For this exercise we take 8 crystals of three elements and tabulate their minimum direct gaps, values that were calculated with G0W0@LDA using ABINIT 10.8.3. The calculations were done on structures relaxed beforehand with a separate method, PBE. The mean atomic mass in the table is not a result of the calculations but follows directly from the formula.

| crystal | minimum direct gap (eV) | mean atomic mass (u) |
|---|---|---|
| RbHgF3 (cubic perovskite) | 4.91 | 68.61 |
| KTaO3 (Amm2) | 4.37 | 53.61 |
| CaHfO3 (cubic perovskite) | 5.68 | 53.31 |
| CsMgF3 (cubic perovskite) | 10.41 | 42.84 |
| CaTiO3 (P4mm) | 4.93 | 27.19 |
| KMgF3 (cubic perovskite) | 11.60 | 24.08 |
| NaMgF3 (cubic perovskite) | 10.99 | 20.86 |
| LiMgF3 (cubic perovskite) | 7.55 | 17.65 |

Of all the crystals in the table, KMgF3 has the largest minimum direct gap, 11.60 eV, and KTaO3 the smallest, 4.37 eV. As a rule, though not without exceptions, a higher mean atomic mass goes together with a smaller minimum direct gap in this table. KMgF3 and LiMgF3 go against this tendency. KMgF3 has the higher mean atomic mass (24.08 u against 17.65 u), yet its minimum direct gap is larger: 11.60 eV against 7.55 eV. The minimum direct gap increases steadily through the series LiMgF3 7.55 eV, NaMgF3 10.99 eV, KMgF3 11.60 eV, in which one element descends its group of the periodic table. If we split the table, the 4 crystals that contain magnesium come to a mean minimum direct gap of 10.14 eV, and the remaining ones to 4.97 eV.